### Results for point defects in crystals that contain copper: distance to the site's neighbours and change in volume per atom

For 10 point defects in crystals that contain copper, the distance to the site's neighbours and change in volume per atom were calculated with PET-MAD-S 1.6 using UPET, and the table gives the results.

```
crystal    crystal structure                      defect  mean distance to neighbours (Å)  change in volume (%)
ZnCuSe2                  R3m                     12.5% P                             2.29                 −2.03
Cu3AsS4                P-43m  Sn-doped, cell of 32 atoms                             2.43                  1.22
Cu2SnS3                   Cc                    8.33% Zn                             2.36                  0.96
YCuAs2                P4/nmm  Ga-doped, cell of 32 atoms                             2.43                  0.02
Al9CuAg2              P4/mmm  Si-doped, cell of 48 atoms                             2.82                 −0.24
Zr6CuBi2               P-62m                    5.56% Hf                             3.22                 −0.20
Al5Ni2Cu3                 Cm                      25% Co                             2.56                 −0.14
Cu3AsSe4               I-42m   P-doped, cell of 32 atoms                             2.25                 −1.18
Mg6CuSb                 Amm2                    8.33% In                             3.11                 −0.14
Al5Cu3                    Pm                    8.33% Ag                             2.76                  1.64
```

Sorting by the change in volume per atom leaves the distance to the site's neighbours without a clear pattern. The distance to the site's neighbours ranges from 2.25 Å for P-doped Cu3AsSe4 to 3.22 Å for Zr6CuBi2 with 5.56% Hf.